**Tabulated ionisation energy, minimum direct gap, surface energy and electron affinity of films that contain germanium**

Listed below are 16 films that contain germanium together with their ionisation energy, minimum direct gap, surface energy and electron affinity, as calculated with PBEsol using SIESTA 5.4.2.

| crystal | crystal structure | film | ionisation energy (eV) | minimum direct gap (eV) | surface energy (J/m²) | electron affinity (eV) |
|---|---|---|---|---|---|---|
| Ge5Te3S2(010) | Cm | 4.0 Å | 4.938 | 1.4 | 0.279 | 3.550 |
| Ge2SnTe3(010) | Cm | 4.2 Å | 4.368 | 0.7 | 0.300 | 3.854 |
| GeSn4Te5(11-20) | R-3m | 4.4 Å | 4.434 | 0.6 | 0.303 | 3.805 |
| Ge2TeS(010) | Cm | 9.9 Å | 4.703 | 0.7 | 0.414 | 4.141 |
| Si3Ge2C(11-20) | P3m1 | 3.6 Å | 4.853 | 0.7 | 0.648 | 4.331 |
| ZnGeAs2(110) | I-42d | 8.1 Å | 4.961 | 0.9 | 0.715 | 4.551 |
| CdGeN2(11-20) | P3m1 | 4.9 Å | 5.253 | 0.3 | 1.004 | 4.980 |
| ZnGeO3(11-20) | R-3 | 5.0 Å | 7.071 | 2.1 | 1.252 | 4.951 |
| PtGeO3(010) | Cc | 11.7 Å | 5.721 | 0.3 | 1.459 | 5.377 |
| SiGeO4(001) | P2_1 | 14.1 Å | 7.999 | 2.9 | 1.577 | 5.110 |
| Si3GeC2(100) | Imm2 | 6.4 Å | 5.075 | 0.5 | 1.718 | 4.754 |
| GeO2(0001) | P3_121 | 5.7 Å | 7.977 | 1.9 | 1.748 | 6.154 |
| MgGeN2(100) | Pna2_1 | 8.2 Å | 4.715 | 1.4 | 1.829 | 3.332 |
| Al4GeO8(001) | C2/m | 15.1 Å | 6.731 | 1.9 | 1.949 | 4.787 |
| Ge3N4(0001) | P6_3/m | 4.6 Å | 5.986 | 0.5 | 2.174 | 5.512 |
| Ge2SiN4(010) | P2_1/m | 6.0 Å | 6.089 | 1.4 | 2.272 | 4.733 |

For most pairs of crystals, the one with the larger electron affinity also has the higher ionisation energy. Ge2SnTe3(010) and MgGeN2(100) run against this tendency. Ge2SnTe3(010) has the larger electron affinity of the two (3.854 eV and 3.332 eV), while its ionisation energy is lower (4.368 eV and 4.715 eV). With 6.154 eV, the electron affinity of GeO2(0001) is the largest in the table. That of MgGeN2(100), 3.332 eV, is the smallest. With an electron affinity of 4.980 eV for CdGeN2(11-20) and 4.951 eV for ZnGeO3(11-20), the two crystals are almost equal in this respect. Their ionisation energy, however, is 5.253 eV and 7.071 eV.